The 10 crystals of space group P-3m1 in the following table were each treated with PBEsol in CP2K 2026.2, and the table shows the calculated mean nearest-neighbour distance, density and Fermi velocity.

```
crystal  mean nearest-neighbour distance (Å)  density (g/cm³)  mean Fermi velocity (×10⁵ m/s)
FeNiTe2                                 2.61            8.646                           2.867
CoNiSe2                                 2.44            7.824                           3.254
TiTaN2                                  2.17           10.508                           3.612
Nb2CN                                   2.21            8.120                           4.616
RhRu                                    2.62           12.513                           4.676
IrRu                                    2.63           17.762                           5.427
InPdSn2                                 2.78            7.744                           7.029
LiZnSn2                                 2.76            5.812                           9.185
LiCuSn2                                 2.69            6.128                           9.728
LiAgSn2                                 2.77            6.412                           9.842
```

There is a general tendency for the mean nearest-neighbour distance to rise with the Fermi velocity: a higher Fermi velocity mostly goes with a larger mean nearest-neighbour distance. Compare TiTaN2 with FeNiTe2: TiTaN2 has the higher Fermi velocity (3.612 ×10⁵ m/s against 2.867 ×10⁵ m/s) but the smaller mean nearest-neighbour distance (2.17 Å against 2.61 Å).